# Calculated densities of crystals of space group I4/mcm

Calculations with PBE in the unnamed code give the densities of the 14 crystals of space group I4/mcm listed below. The mean atomic mass in the table follows from the formula alone and needs no calculation.

| crystal | density (g/cm³) | mean atomic mass (u) |
|---|---|---|
| C | 3.12 | 12.01 |
| AlN2 | 3.75 | 18.33 |
| MgO2 | 3.49 | 18.77 |
| Na2Sc | 1.49 | 30.31 |
| P | 2.46 | 30.97 |
| Na2Y | 2.00 | 44.96 |
| GeBiH3 | 7.42 | 56.93 |
| HfO2 | 10.57 | 70.16 |
| CaZrSe3 | 4.59 | 73.64 |
| PdSn2Se5 | 6.47 | 92.34 |
| Ta5AlB2 | 13.58 | 119.17 |
| EuTe2 | 6.87 | 135.72 |
| Ba | 3.52 | 137.33 |
| Os | 20.33 | 190.23 |

- Crystals with a higher density mostly have a higher mean atomic mass as well.
- GeBiH3 and Ba go against the tendency. With 7.42 g/cm³ against 3.52 g/cm³, the density of GeBiH3 is higher, while its mean atomic mass, 56.93 u, is lower than that of Ba, 137.33 u.
- Volume per atom: 64.8 Å³ for Ba, 12.7 Å³ for GeBiH3. This explains why Ba is less dense than GeBiH3 even with the heavier atoms, because density is mass per atom divided by volume per atom.
- For MgO2 and Ba, the densities almost match at 3.49 g/cm³ and 3.52 g/cm³, yet the mean atomic masses are clearly apart, 18.77 u against 137.33 u.